For 12 crystals that contain bismuth, the table gives the elastic constant C44 and longitudinal speed of sound as calculated with MACE-MPA-0 in MACE 0.3.16.

| crystal | C44 (GPa) | longitudinal speed of sound (km/s) |
|---|---|---|
| Hf3Bi2S3 (P-62m) | 37 | 3.4 |
| NaZr2BiO6 (Fm-3m) | 42 | 6.5 |
| InAgBi2 (P-6m2) | 17 | 2.5 |
| RbRu2BiO6 (P4/mmm) | 60 | 5.6 |
| Ni3SnBi (P-6m2) | 38 | 4.1 |
| In2CdGeBi4 (I-42m) | 10 | 2.5 |
| ScRuBi2O6 (R3) | 51 | 4.3 |
| K2Ca2BiAs (P4mm) | 9 | 3.4 |
| CuAg2Bi (P3m1) | 8 | 2.7 |
| K2TaBiO6 (Fm-3m) | 73 | 6.0 |
| SrCa2BiP (P4/mmm) | 1 | 3.1 |
| TiBiO3 (cubic perovskite) | 58 | 5.7 |

- In general, the elastic constant C44 is higher for crystals whose longitudinal speed of sound is higher.
- Compared with RbRu2BiO6, NaZr2BiO6 has the higher longitudinal speed of sound (6.5 km/s against 5.6 km/s), yet its elastic constant C44 is lower, at 42 GPa against 60 GPa.
- Crystals that contain oxygen (5 in the table) average 5.6 km/s in longitudinal speed of sound, the others 3.1 km/s.